Listed here are the mean nearest-neighbour distance, formation energy and degree of spin polarisation near the Fermi level of 15 crystals of space group R3m. Each value was computed with PBEsol in the unnamed plane-wave code.

```
crystal     mean nearest-neighbour distance (Å)  formation energy (eV/atom)  degree of spin polarisation (%)
CrMo2Si2N5                                1.966                       -0.47                             21.7
HfVN2                                     1.981                       -1.19                             46.0
Ti2NbCr2N5                                2.068                       -1.20                             12.2
Ti3CN                                     2.075                       -1.24                              0.3
HfTi2Cr2N5                                2.090                       -1.31                              9.8
Hf2Nb2CrC5                                2.199                       -0.61                             22.9
Co3Ni3Pd                                  2.442                        0.07                             70.5
Co2Ni2Pt                                  2.458                        0.05                             72.0
CoNi3Cu4                                  2.464                        0.05                             53.3
Fe4CoNi3                                  2.465                        0.04                             32.0
CoNi2Pd2                                  2.526                        0.08                             71.7
Mn2TeSe                                   2.547                        0.01                             44.7
Mn2NiAuSb2                                2.550                       -0.01                             24.5
CoNi3Ag4                                  2.603                        0.29                             64.0
CoRu3Mo3                                  2.667                        0.18                             11.7
```

Crystals with a higher formation energy mostly have a higher degree of spin polarisation near the Fermi level too. Not every pair fits. For CoRu3Mo3 the formation energy is 0.18 eV/atom, for HfVN2 it is -1.19 eV/atom, so CoRu3Mo3 has the higher formation energy. Its degree of spin polarisation near the Fermi level, 11.7 %, is still lower than that of HfVN2, 46.0 %. For formation energy, HfVN2 and Ti2NbCr2N5 are close, at -1.19 eV/atom and -1.20 eV/atom. For degree of spin polarisation near the Fermi level they are far apart, at 46.0 % and 12.2 %. The degree of spin polarisation near the Fermi level ranges from 0.3 % for Ti3CN to 72.0 % for Co2Ni2Pt.